**Band gap and volume per atom of crystals that contain rubidium**

For 6 crystals that contain rubidium, we calculated the band gap and volume per atom with PBE+U, using SIESTA 5.4.2, and collect the results here.

```
crystal,band gap (eV),volume per atom (Å³)
Rb3YF6 (I4/mmm),5.02,23.720
Rb3CrF6 (I4/mmm),3.74,19.796
CsRbMnF6 (F-43m),3.33,19.294
Rb3MnF6 (I4/mmm),1.99,19.259
CsRbMnHgF6 (P4_2/mmc),1.35,18.032
RbKNiF6 (F-43m),2.26,15.934
```

On the whole, entries whose volume per atom is larger also show a larger band gap. Compare Rb3MnF6 and RbKNiF6: Rb3MnF6 has the larger volume per atom, 19.259 Å³ against 15.934 Å³, yet its band gap of 1.99 eV is smaller than the 2.26 eV found for RbKNiF6. The largest band gap in the table belongs to Rb3YF6 (5.02 eV), the smallest to CsRbMnHgF6 (1.35 eV).